# Crystals that contain sulfur compared by densities

Unnamed-code calculations with PBE+D4 gave the densities of the 15 crystals that contain sulfur in the table. The mean atomic mass follows directly from each formula and is not an output of the calculations.

```
crystal     structure  mean atomic mass (u)  density (g/cm³)
K2S      antifluorite                    37             1.81
ZnS            P6_3mc                    49             4.16
PbS         rock salt                   120             7.60
PbS2              R3m                    90             6.56
BeS       zinc blende                    21             2.42
HgS         rock salt                   116             9.34
Sr2SO          P4/mmm                    56             4.07
TaS           WC type                   107            11.63
MoS2         P6_3/mmc                    53             5.08
MgS       zinc blende                    28             2.09
WS2          P6_3/mmc                    83             7.83
TaS2        CdI2 type                    82             7.09
PbS                P1                   120             7.58
ZrS         rock salt                    62             5.86
ZrS2        CdI2 type                    52             3.84
```

Of all entries, TaS reaches the highest density, 11.63 g/cm³, while K2S has the lowest density, 1.81 g/cm³. On the whole, the mean atomic mass is higher for crystals whose density is higher. An exception: TaS has a higher density than PbS (rock salt) (11.63 g/cm³ against 7.60 g/cm³), yet its mean atomic mass is lower (107 u against 120 u). The lower density of PbS (rock salt) despite its heavier atoms comes from the room they occupy: 26.1 Å³ per atom, against 15.2 Å³ for TaS. The same deviation occurs for BeS and K2S. With 2.42 g/cm³ against 1.81 g/cm³, BeS has the higher density, yet its mean atomic mass of 21 u is lower than the 37 u of K2S. Volume per atom: 33.7 Å³ for K2S, 14.1 Å³ for BeS. This difference is why K2S is the less dense crystal, although its atoms are heavier.